We have now calculated the volume per atom and density for 9 crystals that contain oxygen, using PBE in VASP, and the results are collected in the table.

| crystal | structure | volume per atom (Å³) | density (g/cm³) |
|---|---|---|---|
| OsO | P6/mmm | 12.4 | 13.75 |
| Zn2InO | P-6m2 | 15.3 | 7.10 |
| Cd2SnO3 | Cmmm | 16.1 | 6.74 |
| SrO | NiAs type | 17.4 | 4.95 |
| Zn2InO | P-4m2 | 17.4 | 6.23 |
| LiPb2O3 | P6/mmm | 18.9 | 6.89 |
| InBiO | P4/nmm | 21.6 | 8.71 |
| Bi6O | P-31m | 27.9 | 10.80 |
| Bi2Te2O | I-4m2 | 39.8 | 5.75 |

As far as this table goes, the volume per atom and the density look unrelated. Mean atomic mass (u) divided by volume per atom (Å³) gives the density, and a factor of 1.6605 turns that into g/cm³. The density ranges from 4.95 g/cm³ for SrO up to 13.75 g/cm³ for OsO.